# Maximum shift of a host atom and density of states near the Fermi level for a set of point defects in crystals that contain carbon

Below are 8 point defects in crystals that contain carbon with their maximum shift of a host atom and density of states near the Fermi level, all calculated with LDA using GPAW.

```
crystal   crystal structure                                      defect  max. shift of a host atom (Å)  DOS within 0.4 eV of the Fermi level (states/eV per atom)
Ta2NbC3               P-3m1         Ta-on-Nb antisite, cell of 24 atoms                           0.01                                                      0.308
TaNbWC3                I4mm          W-on-Ta antisite, cell of 30 atoms                           0.05                                                      0.383
TiTaNbC3               I4mm                Ti vacancy, cell of 29 atoms                           0.08                                                      0.274
Nb2GaC             P6_3/mmc            H interstitial, cell of 33 atoms                           0.09                                                      0.372
Si2GeC                   Cm  Ge vacancy (site 3 of 3), cell of 35 atoms                           0.54                                                      0.162
Si7Ge6C                  Cm  Si vacancy (site 5 of 7), cell of 27 atoms                           0.58                                                      0.180
Si3Ge2C                P3m1            C interstitial, cell of 25 atoms                           0.74                                                      0.226
Ge8Sn3C                  Pm            H interstitial, cell of 25 atoms                           1.44                                                      0.180
```

As a tendency, the density of states near the Fermi level is lower where the maximum shift of a host atom is larger. An exception: the C interstitial in Si3Ge2C has a larger maximum shift of a host atom than the Ge vacancy in Si2GeC (0.74 Å against 0.54 Å), and still its density of states near the Fermi level of 0.226 states/eV per atom is higher than that of the Ge vacancy in Si2GeC, 0.162 states/eV per atom.